Listed here are 12 crystals of space group P-43m that contain nitrogen with their formation energy, lattice parameter a and transverse speed of sound. These are calculated values, obtained with PET-MAD-S 1.6 in UPET, not measurements.

```
crystal,formation energy (eV/atom),a (Å),transverse speed of sound (km/s)
B4PN3,-0.61,3.9028,8.925
InB3N4,-0.30,4.0082,5.002
Al4PN3,-1.13,4.6544,5.826
Mg4TiN4,-0.80,4.8075,5.247
GaIn3N4,-0.22,4.8700,3.098
Mg4HfN4,-0.95,4.8843,4.199
Mg4SnN4,-0.45,4.8903,4.821
LiZnN,-0.37,4.9347,4.021
Al4P3N,-0.77,5.1875,4.936
In4PN3,-0.06,5.2196,2.633
In4AsN3,-0.01,5.2728,2.518
In4P3N,-0.21,5.6699,2.396
```

The transverse speed of sound ranges from 2.396 km/s for In4P3N to 8.925 km/s for B4PN3. Broadly, the lattice parameter a moves against the transverse speed of sound: a higher transverse speed of sound mostly goes with a smaller lattice parameter a. Al4P3N and GaIn3N4 show an exception. The transverse speed of sound is higher for Al4P3N (4.936 km/s, against 3.098 km/s for GaIn3N4), yet the lattice parameter a of Al4P3N is larger: 5.1875 Å against 4.8700 Å. InB3N4 and Al4P3N have nearly the same transverse speed of sound (5.002 km/s and 4.936 km/s), but clearly different lattice parameters a: 4.0082 Å and 5.1875 Å. A mean transverse speed of sound of 3.129 km/s is found for the 5 crystals that contain indium, against 5.425 km/s for all other crystals in the table.